### Data on minimum direct gaps for crystals that contain zirconium

Using VASP with HSE06, we calculated the minimum direct gaps of 8 crystals that contain zirconium, and the results are collected in the table. Before the calculations, each structure was relaxed with PBE. Only the formula is needed for the mean atomic mass, so it is not a result of the calculations.

| crystal | minimum direct gap (eV) | mean atomic mass (u) |
|---|---|---|
| BaZrAl2Se6 (I-42m) | 0.2 | 75.6 |
| ZrAl2PbSe6 (I-42m) | 0.4 | 82.6 |
| Zr2HfTiSe8 (P-4m2) | 0.9 | 86.7 |
| MgZrN2 (R-3m) | 3.2 | 35.9 |
| ZrTi3O8 (Cmmm) | 3.5 | 30.2 |
| Zr2HfTiO8 (Cmmm) | 4.2 | 44.7 |
| ZrTiO4 (I4_1/amd) | 5.0 | 33.8 |
| ZrSiO4 (I4_1/amd) | 6.6 | 30.6 |

Sorting by minimum direct gap shows a tendency: the larger the minimum direct gap, the lower the mean atomic mass, with some departures. For Zr2HfTiSe8 (minimum direct gap 0.9 eV, mean atomic mass 86.7 u) and BaZrAl2Se6 (minimum direct gap 0.2 eV, mean atomic mass 75.6 u), the tendency fails: the larger minimum direct gap belongs to Zr2HfTiSe8, yet its mean atomic mass is higher.

At 6.6 eV, the minimum direct gap of ZrSiO4 is the largest listed. BaZrAl2Se6 sits at the other end with 0.2 eV. Splitting the table, the 3 crystals that contain selenium average 0.5 eV in minimum direct gap, while the others average 4.5 eV.